For 6 crystals of three elements, the table gives the density and elastic constant C11 as calculated with LDA in CP2K 2026.2. Mean atomic masses are given by the formula of each crystal and are not calculated results.

\begin{tabular}{lrrr}
\hline
crystal & density (g/cm³) & C11 (GPa) & mean atomic mass (u) \\
\hline
LaCdHg2 (Heusler) & 11.415 & 97.8 & 163.1 \\
Zn2TeS (R3m) & 5.266 & 111.2 & 72.6 \\
GeSn2Se6 (P-31m) & 6.069 & 121.5 & 87.1 \\
Ga7AsP6 (R3m) & 4.429 & 169.7 & 53.5 \\
CoNiGe4 (R-3m) & 7.869 & 198.5 & 68.0 \\
AlInO3 (cubic perovskite) & 6.533 & 313.9 & 38.0 \\
\hline
\end{tabular}

The highest elastic constant C11 in the table belongs to AlInO3, the lowest elastic constant C11 to LaCdHg2. On the whole, a higher elastic constant C11 goes with a lower mean atomic mass. Compare GeSn2Se6 and Zn2TeS: the first has the higher elastic constant C11, 121.5 GPa against 111.2 GPa, but its mean atomic mass is higher, 87.1 u against 72.6 u.